## The change in volume per atom and distance to the site's neighbours of some point defects in crystals that contain selenium

This table covers 6 point defects in crystals that contain selenium. For each one it gives the change in volume per atom and distance to the site's neighbours. We calculated these with r2SCAN+rVV10, using the unnamed code.

```
crystal,crystal structure,defect,change in volume (%),mean distance to neighbours (Å)
Se,P3_121,5.56% Cu,-5.247,2.42
SnSe2,CdI2 type,"Si-doped, cell of 27 atoms",-2.515,2.53
Cu2ZnSnSe4,I-4,"Au-doped, cell of 40 atoms",-0.922,2.54
InCuSe2,I-42d,"Cd-doped, cell of 32 atoms",-0.341,2.63
PbSe,rock salt,"Nb-doped, cell of 54 atoms",-1.263,2.77
ZrMoSe4,P-6m2,"Te-doped, cell of 24 atoms",1.675,2.87
```

Crystals with a larger distance to the site's neighbours mostly have a larger change in volume per atom as well. This is a trend, not a strict rule. Nb-doped PbSe and Au-doped Cu2ZnSnSe4 go against this trend. The distance to the site's neighbours of Nb-doped PbSe is larger (2.77 Å against 2.54 Å). But its change in volume per atom is smaller (−1.263 % against −0.922 %). The largest distance to the site's neighbours belongs to Te-doped ZrMoSe4, with 2.87 Å. The smallest distance to the site's neighbours belongs to Se with 5.56% Cu, with 2.42 Å.